## Crystals that contain phosphorus: minimum direct gaps

This entry lists 15 crystals that contain phosphorus together with their minimum direct gaps, which I obtained from revPBE calculations in GPAW. The crystal structures were relaxed beforehand with PBEsol, not with the method used here. I did not calculate the mean atomic mass. It comes from the chemical formula alone. These results say nothing about whether each crystal can actually be made, and some exist only on paper.

```
crystal,structure,minimum direct gap (eV),mean atomic mass (u)
Ga4SbAs2P,P-42m,0.3,72.68
GaIn2AsP2,Imm2,0.5,72.71
AlGa5As3P3,Pmm2,1.5,57.77
B6P,R-3m,2.5,13.69
Mg3AsP,Cmme,0.7,35.76
SiP2O7,P6_3/m,6.2,20.20
In6AsP5,C222,0.6,76.56
MgSiP2,I-42d,1.3,28.58
AlPO4,I-4,6.0,20.33
Ga2AsP,P3m1,1.0,61.34
GaBPN,P3m1,0.6,31.38
Al3As2P,Imm2,1.6,43.63
In2AsP,P3m1,0.3,83.88
NaZnP,P4/nmm,1.0,39.78
LiTaP3HO10,C2,0.4,27.61
```

Averaged over the 3 crystals that contain oxygen, the minimum direct gap is 4.2 eV. For the rest it is 1.0 eV. As a rule, a larger minimum direct gap goes with a lower mean atomic mass in this table. An exception I find is AlGa5As3P3, whose minimum direct gap (1.5 eV) is larger than that of LiTaP3HO10 (0.4 eV) while its mean atomic mass (57.77 u) is higher than that of LiTaP3HO10 (27.61 u).